Table of volume per atom and density for crystals of space group Pm

The volume per atom and density shown here for 13 crystals of space group Pm come from PBEsol calculations run in the unnamed plane-wave code.

| crystal | volume per atom (Å³) | density (g/cm³) |
|---|---|---|
| Al4Ga4Sb3As5 | 24.9 | 4.69 |
| Ge2SnN4 | 13.6 | 5.58 |
| In4As2PN | 23.9 | 5.68 |
| Sc3Al5N8 | 11.7 | 3.39 |
| Cu5Au3Sn8 | 19.9 | 9.71 |
| AlGa2InAs4 | 24.0 | 5.03 |
| Ga5Sb2AsP2 | 23.8 | 5.10 |
| HfTiMo2Si8 | 14.5 | 6.15 |
| Bi4Te3Se3 | 30.7 | 7.87 |
| MnCoB2P2 | 10.2 | 5.37 |
| Ga2AsP | 21.3 | 4.77 |
| Ta3NbSe10 | 31.0 | 5.46 |
| AlGaPN | 14.9 | 3.94 |

With 9.71 g/cm³, Cu5Au3Sn8 has the highest density listed, while Sc3Al5N8 has the lowest at 3.39 g/cm³. For this set of crystals, density and volume per atom vary without any clear connection. For reference, the density equals the mean atomic mass over the volume per atom, and a factor of 1.6605 converts u/Å³ to g/cm³. With almost equal density (5.37 g/cm³ for MnCoB2P2, 5.46 g/cm³ for Ta3NbSe10), the two still differ clearly in volume per atom: 10.2 Å³ and 31.0 Å³.